### Summary of effective hole mass, extinction coefficient at 193 nm and extinction coefficient at 589 nm for crystals that contain beryllium

For 9 crystals that contain beryllium we calculated the effective hole mass, extinction coefficient at 193 nm and extinction coefficient at 589 nm with r2SCAN in VASP. The values are set out in the following table. The calculations do not indicate which of these crystals can be made. Some have so far been described only on paper.

<table>
<tr><th>crystal</th><th>hole mass (mₑ)</th><th>extinction coefficient at 193 nm</th><th>extinction coefficient at 589 nm</th></tr>
<tr><td>BeO (P4_2/mnm)</td><td>1.2</td><td>0.00</td><td>0.000</td></tr>
<tr><td>Be4SO3 (Imma)</td><td>0.8</td><td>0.05</td><td>0.000</td></tr>
<tr><td>Be8S7O (Imm2)</td><td>0.8</td><td>0.75</td><td>0.000</td></tr>
<tr><td>BeS (P4_2/mnm)</td><td>0.6</td><td>0.84</td><td>0.000</td></tr>
<tr><td>Zn3Be2TeS4 (R3m)</td><td>0.4</td><td>2.13</td><td>0.007</td></tr>
<tr><td>ZnBeSn2As4 (I-42m)</td><td>0.1</td><td>2.48</td><td>1.155</td></tr>
<tr><td>Mg3BeGe4P8 (C2)</td><td>0.3</td><td>2.50</td><td>0.165</td></tr>
<tr><td>ZnBeSi2As4 (I-42m)</td><td>0.2</td><td>2.77</td><td>0.330</td></tr>
<tr><td>MgBe3Ge4P8 (C2)</td><td>0.3</td><td>2.79</td><td>0.059</td></tr>
</table>

Splitting the table, the 3 crystals that contain zinc give a mean extinction coefficient at 589 nm of 0.497 and the others 0.037. There is a general tendency for the effective hole mass to be smaller where the extinction coefficient at 589 nm is higher.